Computed minimum direct gaps for crystals of four elements

For 9 crystals of four elements, we calculated the minimum direct gaps. The calculations used PBEsol and were carried out in FLEUR MaX-R8.1. The atomic positions and cells come from an earlier relaxation with PBE. The calculations did not produce the mean atomic mass. It follows from the formula of each crystal.

\begin{tabular}{lrr}
\hline
crystal & mean atomic mass (u) & minimum direct gap (eV) \\
\hline
RbSnIBr2 (P4/mmm) & 98 & 0.294 \\
CaCdCo4O8 (F-43m) & 37 & 0.550 \\
KZrAuS3 (Cmcm) & 71 & 0.629 \\
Na2SbH2Cl (Pm) & 34 & 0.762 \\
MgZrSeC (P3m1) & 52 & 1.143 \\
ZrTiGe2O6 (P4/mmm) & 38 & 1.455 \\
Na2LaLuS4 (C2/m) & 61 & 2.399 \\
LaAl2BiO6 (I-42m) & 50 & 2.499 \\
LuAlGa2O6 (R3) & 44 & 3.364 \\
\hline
\end{tabular}

The minimum direct gap is largest for LuAlGa2O6 (3.364 eV) and smallest for RbSnIBr2 (0.294 eV). The minimum direct gap and the mean atomic mass do not follow each other in any obvious way. The 4 crystals that contain oxygen have a mean minimum direct gap of 1.967 eV. The others average 1.045 eV.